# Computed distance to the site's neighbours and change in volume per atom of point defects in crystals that contain caesium

Here are 15 point defects in crystals that contain caesium with their distance to the site's neighbours and change in volume per atom. None of these numbers were measured. They come from MACE-MPA-0 calculations run in MACE.

```
crystal      crystal structure                                                              defect  mean distance to neighbours (Å)  change in volume (%)
CsLaNF                     R3m                                           S-doped, cell of 28 atoms                             2.97                   7.5
Cs2Tl2Cl3F3                R3m                                          Pb-doped, cell of 30 atoms                             2.60                  −0.1
CsCuO                     Cmcm                                                             12.5% F                             1.99                   0.5
Cs2BrCl                 P4/mmm  S-doped, +1.2% biaxial strain in the (001) plane, cell of 32 atoms                             3.89                   0.0
CsHgSb                P6_3/mmc                                                              25% Sn                             2.85                   1.5
Cs2AgBiCl6               Fm-3m                                          Pb-doped, cell of 40 atoms                             2.84                   3.7
CsMgCl3               P6_3/mmc                                          Rb-doped, cell of 30 atoms                             3.78                  −0.9
Cs2SnCl6                 Fm-3m                                          Al-doped, cell of 36 atoms                             2.37                  −0.1
CsIn2Ag2As3              P-4m2                    25% Sn, −0.75% biaxial strain in the (001) plane                             3.01                   0.9
Cs2Rb2BrCl3               Pmm2                   8.33% Te, +0.8% biaxial strain in the (100) plane                             3.99                   2.6
CsPb2Br5                I4/mcm                                          Ba-doped, cell of 32 atoms                             3.57                  −2.8
Cs2SnI6                  Fm-3m                                           S-doped, cell of 36 atoms                             2.39                  −1.3
Cs2NaYF6                 Fm-3m                                                             8.33% S                             2.91                  11.9
Cs2PtCl6                 Fm-3m                                           S-doped, cell of 36 atoms                             2.23                   0.6
CsH                  CsCl type                                           O-doped, cell of 32 atoms                             3.19                   0.7
```

The change in volume per atom ranges from −2.8 % for Ba-doped CsPb2Br5 up to 11.9 % for Cs2NaYF6 with 8.33% S. The change in volume per atom and the distance to the site's neighbours show no clear link in this table.